The following table collects calculated values of the density, density of states near the Fermi level and volume per atom for 8 crystals with the fcc structure. Each value was obtained with PBE+SOC, as implemented in SIESTA 5.4.2.

\begin{tabular}{lrrr}
\hline
crystal & density (g/cm³) & DOS within 0.2 eV of the Fermi level (states/eV per atom) & volume per atom (Å³) \\
\hline
Pd & 11.59 & 2.17 & 15.25 \\
Sc & 3.02 & 1.97 & 24.70 \\
Mn & 8.46 & 1.47 & 10.78 \\
Rh & 12.10 & 1.40 & 14.12 \\
Mo & 9.88 & 1.31 & 16.12 \\
Mg & 1.76 & 0.46 & 22.91 \\
Cd & 8.40 & 0.37 & 22.21 \\
Cu & 8.91 & 0.30 & 11.85 \\
\hline
\end{tabular}

The density of states near the Fermi level and the density appear to vary independently of each other within this set. The density of states near the Fermi level ranges from 0.30 states/eV per atom for Cu to 2.17 states/eV per atom for Pd.